The bulk modulus, shear modulus and volume per atom below are computed values. We got them with PET-OMat-S in UPET 0.3.1, for 7 crystals that contain platinum.

```
crystal               bulk modulus (GPa)  shear modulus (GPa)  volume per atom (Å³)
Ni2Cu3PtIr3 (P31m)                   217                   94                 13.18
Co3PdPt3 (R3)                        171                   72                 13.77
Mn2Fe2Ni7Pt5 (I-42m)                 169                   87                 12.87
AuPtGe5Sn3 (P1)                       61                   21                 21.47
Ni3Pt5Si7Ge (Pm)                     166                   65                 14.37
Fe2CoPtB4 (Pm)                       263                  106                  8.63
Al8PtRh2Ru (C2/m)                    128                   64                 17.21
```

Now compare the bulk modulus with the shear modulus. A higher bulk modulus mostly comes with a higher shear modulus. Here's an exception. The bulk modulus of Co3PdPt3, 171 GPa, is higher than the 169 GPa of Mn2Fe2Ni7Pt5. Even so, the shear modulus of Co3PdPt3 is lower: 72 GPa, where Mn2Fe2Ni7Pt5 has 87 GPa. For the bulk modulus, the two ends are Fe2CoPtB4 at 263 GPa and AuPtGe5Sn3 at 61 GPa.